We calculated the lattice parameter a, electron mean free path at 300 K and electron–phonon coupling constant of 7 crystals of space group Pm-3n that contain molybdenum with PBEsol. The calculations used the unnamed code. The table gives the results. Unlike the other columns, the mean atomic mass needs no calculation. The formula gives it.

```
crystal  a (Å)  electron mean free path at 300 K (nm)  electron–phonon coupling λ  mean atomic mass (u)
Mo3Si     4.86                                      8                        0.41                    79
Mo3Ge     4.91                                      7                        0.46                    90
GaMo3     4.91                                      6                        0.44                    89
Mo3Sn     5.06                                      6                        0.44                   102
Mo        5.00                                      6                        0.44                    96
AgMo3     4.98                                      3                        0.61                    99
NiMo3     4.83                                      2                        1.13                    87
```

The largest electron–phonon coupling constant in the table belongs to NiMo3 (1.13). The smallest electron–phonon coupling constant belongs to Mo3Si (0.41). Crystals with a longer electron mean free path at 300 K tend to have a smaller electron–phonon coupling constant. Compare Mo3Ge with GaMo3. The electron mean free path at 300 K of Mo3Ge is longer, at 7 nm against 6 nm. But its electron–phonon coupling constant is larger, at 0.46 against 0.44. Consider Mo3Si 0.41, Mo3Ge 0.46, Mo3Sn 0.44. Here one element is replaced by the next one down its group. The electron–phonon coupling constant rises at some steps and falls at others.